# Crystals of four elements: calculated density, elastic constant C12 and mean nearest-neighbour distance

Using SevenNet-0 in SevenNet, we calculate the density, elastic constant C12 and mean nearest-neighbour distance for each of 17 crystals of four elements. The table shows the values.

\begin{tabular}{lrrr}
\hline
crystal & density (g/cm³) & C12 (GPa) & mean nearest-neighbour distance (Å) \\
\hline
Cu2GeSnO6 (R3) & 6.155 & 150 & 1.9344 \\
Sc2AlRuO6 (R3) & 4.846 & 165 & 1.9771 \\
Sm2TiAlO6 (R-3) & 6.874 & 163 & 2.0072 \\
LaYAl2O6 (P4/mmm) & 5.874 & 130 & 2.0271 \\
ScZnInO4 (R3m) & 5.250 & 148 & 2.0553 \\
MgCdSn2O6 (R3) & 6.234 & 120 & 2.0861 \\
RbTlSnF6 (P3m1) & 5.270 & 20 & 2.2293 \\
ZrHfNi6B (P4mm) & 9.367 & 167 & 2.3061 \\
ZrHfCN (P4/mmm) & 9.862 & 207 & 2.3167 \\
MgZn6CdS8 (P-42m) & 3.828 & 55 & 2.3870 \\
Sr2ZrGeS6 (P-3m1) & 3.650 & 34 & 2.5629 \\
TaMnAlRu (F-43m) & 10.635 & 172 & 2.6426 \\
TiNiWMo (F-43m) & 10.965 & 203 & 2.6684 \\
ZrAlCuAg (P4mm) & 7.201 & 89 & 2.6692 \\
SiGeSnPb (P-4m2) & 5.778 & 39 & 2.6790 \\
Al5CuWMo (P4/mmm) & 6.707 & 156 & 2.6850 \\
K2ZrZnSe4 (F-43m) & 2.616 & 69 & 2.9510 \\
\hline
\end{tabular}

The elastic constant C12 is highest for ZrHfCN, at 207 GPa, and lowest for RbTlSnF6, at 20 GPa. We see elastic constant C12 and density move together in most rows: a crystal with a higher elastic constant C12 usually has a higher density. Sc2AlRuO6 and ZrAlCuAg go against this tendency. The elastic constant C12 of Sc2AlRuO6 is higher (165 GPa against 89 GPa), yet its density is lower (4.846 g/cm³ against 7.201 g/cm³). Likewise, K2ZrZnSe4 shows the higher elastic constant C12 (69 GPa, compared with 20 GPa for RbTlSnF6), while its density is lower: 2.616 g/cm³ against 5.270 g/cm³ for RbTlSnF6. Among the crystals that contain germanium, 3 in all, the mean elastic constant C12 is 74 GPa. For the rest it is 133 GPa.

These calculations leave open whether every crystal here can be made. Some of them exist only on paper.